### Calculated distance to the site's neighbours and change in volume per atom of point defects in crystals that contain zinc

For each of 11 point defects in crystals that contain zinc, the table gives the distance to the site's neighbours and change in volume per atom as calculated with LDA in the unnamed plane-wave code.

```
crystal        crystal structure                      defect  mean distance to neighbours (Å)  change in volume (%)
Mg2ZnCd2HgTe6                 C2                      25% In                             2.87                 1.487
ZnBi                        Pbca                    6.25% Pb                             2.79                -0.288
VZn3                  Cu3Au type  Ga-doped, cell of 32 atoms                             2.64                 0.152
ZnHg2Te3                    Imm2  Al-doped, cell of 30 atoms                             2.64                 1.062
Zn3BeCd4Te8                   Pm  Cu-doped, cell of 32 atoms                             2.53                -1.219
MnZnS2                    P4/mmm  Cu-doped, cell of 32 atoms                             2.48                -0.365
ZnCdSe2                     P3m1   S-doped, cell of 36 atoms                             2.40                -0.785
InGaZnO4                     R3m  Sn-doped, cell of 28 atoms                             2.02                 3.681
Zn3CuO4                     C2/m                    8.33% Fe                             1.98                -0.519
Zn5CdO6                     P3m1                       5% Mg                             1.95                 0.050
ZnO                     wurtzite   N-doped, cell of 36 atoms                             1.90                -0.080
```

Sorting by distance to the site's neighbours does not bring the values of change in volume per atom into any recognizable order. The 4 crystals that contain oxygen have a mean distance to the site's neighbours of 1.96 Å, the remaining ones 2.62 Å. Of the crystals listed, Mg2ZnCd2HgTe6 with 25% In has the largest distance to the site's neighbours (2.87 Å) and N-doped ZnO the smallest (1.90 Å).